## A table of formation energy and mean nearest-neighbour distance for crystals of space group P4/mmm

Here we look at 8 crystals of space group P4/mmm. For each one, the formation energy and mean nearest-neighbour distance were calculated with PBE+D3, using CP2K 2026.2.

| crystal | formation energy (eV/atom) | mean nearest-neighbour distance (Å) |
|---|---|---|
| Li5PH2 | −0.48 | 2.04 |
| BaSiSO2 | −1.69 | 2.23 |
| Na5PH2 | −0.14 | 2.43 |
| Cs2GeSnBr6 | −1.44 | 3.05 |
| Ca2AgGe | −0.54 | 3.15 |
| K2IBr | −1.87 | 3.61 |
| Rb2IBr | −1.92 | 3.74 |
| Cs2IBr | −1.98 | 3.91 |

In most cases, a crystal whose mean nearest-neighbour distance is larger has a lower formation energy. Not every pair follows this. The formation energy of Ca2AgGe (−0.54 eV/atom) is higher than that of BaSiSO2 (−1.69 eV/atom), even though Ca2AgGe has a larger mean nearest-neighbour distance, 3.15 Å against 2.23 Å. For K2IBr 3.61 Å, Rb2IBr 3.74 Å, Cs2IBr 3.91 Å, where a single element moves down its group, the mean nearest-neighbour distance rises steadily from one crystal to the next. The largest mean nearest-neighbour distance in this table is that of Cs2IBr, 3.91 Å, while the smallest is that of Li5PH2, 2.04 Å.